I calculated degree of spin polarisation near the Fermi level, density of states near the Fermi level and formation energy for 17 crystals that contain nickel with PBE, using the unnamed plane-wave code. The results are collected in the table below.

```
crystal             degree of spin polarisation (%)  DOS within 0.2 eV of the Fermi level (states/eV per atom)  formation energy (eV/atom)
Ti4Co3Ni (Im-3m)                               14.4                                                      1.122                       -0.38
Fe3Co2Ni (P-3m1)                               75.8                                                      1.238                       -0.01
NiCuAgPd (Cm)                                  52.8                                                      0.929                        0.10
Mn3Ni3GeP2 (P-6)                               63.4                                                      0.587                       -0.47
CoNiPd2O4 (C2/m)                               44.7                                                      0.441                       -0.75
Fe2NiRu (P4/mmm)                               24.6                                                      1.669                        0.14
AlCoNi2 (R-3m)                                 46.2                                                      0.973                       -0.13
LiNi3C (Pm-3m)                                 23.5                                                      0.851                       -0.09
Fe3Ni4 (C2/m)                                  65.2                                                      0.957                       -0.02
Fe2Ni5Rh (Pmmm)                                43.7                                                      0.724                       -0.08
NiAgRu (Fmm2)                                  20.9                                                      1.454                        0.44
NiPd5 (P-3m1)                                  41.9                                                      1.681                        0.02
MnCoNi6 (P4/mmm)                               64.7                                                      1.140                       -0.05
Mn3Co2Ni (P4/mmm)                              60.4                                                      0.781                       -0.03
Ni3Pt (C2/m)                                   72.8                                                      1.571                       -0.06
Al4Co3Ni (Im-3m)                               33.4                                                      0.541                       -0.60
FeNi3Pd3Pt (P-4m2)                             57.9                                                      1.072                       -0.04
```

Crystals with a higher density of states near the Fermi level mostly have a higher formation energy as well. An exception is Ni3Pt: its density of states near the Fermi level (1.571 states/eV per atom) is higher than that of NiCuAgPd (0.929 states/eV per atom), yet its formation energy (-0.06 eV/atom) is lower than that of NiCuAgPd (0.10 eV/atom). The mean formation energy is -0.28 eV/atom for the 7 crystals that contain cobalt and -0.01 eV/atom for those that do not. The highest formation energy in the table belongs to NiAgRu (0.44 eV/atom), the lowest to CoNiPd2O4 (-0.75 eV/atom).